This table holds calculated net spin moments per atom for 11 crystals that contain oxygen. The calculations were done in GPAW at the PBEsol level. Before these calculations, all structures were relaxed with PBE. Mind that the mean atomic mass is not calculated here. It is fixed by the chemical formula. Keep in mind that such calculations cannot tell us whether every one of these crystals can actually be made. Some are known only on paper.

```
crystal              mean atomic mass (u)  net moment per atom (μB)
ZnCoO2 (P3m1)                       39.08                      0.75
Li2Fe3TeO8 (P6_3mc)                 31.21                      0.89
LiNiO2 (R-3m)                       24.41                      0.25
YScTi2O6 (P3m1)                     32.56                      0.19
Ni2SO (R-3m)                        41.36                      0.00
LiCrC2O6 (R32)                      17.90                      0.30
CdCu2O3 (I-4m2)                     47.92                      0.00
FeI3O9 (P6_3)                       44.66                      0.38
Fe2O3 (R-3c)                        31.94                      0.40
SrNbCrGeO6 (F-43m)                  40.11                      0.30
TiVO4 (Pmmm)                        27.13                      0.17
```

Knowing the net spin moment per atom of a crystal in this table tells little about its mean atomic mass.